Results for crystals of space group R-3m: effective electron mass and minimum direct gap

We calculate the effective electron mass and minimum direct gap of 8 crystals of space group R-3m with PBE, using Elk, and collect the results in the table below. We first relax all structures with r2SCAN and then run the calculations on them. We compute the mean atomic mass from the formula rather than from the simulations.

| crystal | electron mass (mₑ) | minimum direct gap (eV) | mean atomic mass (u) |
|---|---|---|---|
| LaAgO2 | 0.756 | 3.1 | 70 |
| NaNbN2 | 0.625 | 1.3 | 36 |
| NaTaN2 | 0.615 | 1.9 | 58 |
| ScAgO2 | 0.579 | 2.8 | 46 |
| LuAgO2 | 0.498 | 2.9 | 79 |
| Cs2ClF | 0.415 | 5.0 | 80 |
| InAgO2 | 0.294 | 1.0 | 64 |
| NaSbN2 | 0.203 | 2.1 | 43 |

The largest value of the minimum direct gap belongs to Cs2ClF (5.0 eV) and the smallest to InAgO2 (1.0 eV). In most cases a higher mean atomic mass comes with a larger minimum direct gap. A comparison of InAgO2 and NaSbN2 runs against this tendency. InAgO2 has the higher mean atomic mass of the two (64 u against 43 u), while its minimum direct gap (1.0 eV) is smaller than that of NaSbN2 (2.1 eV).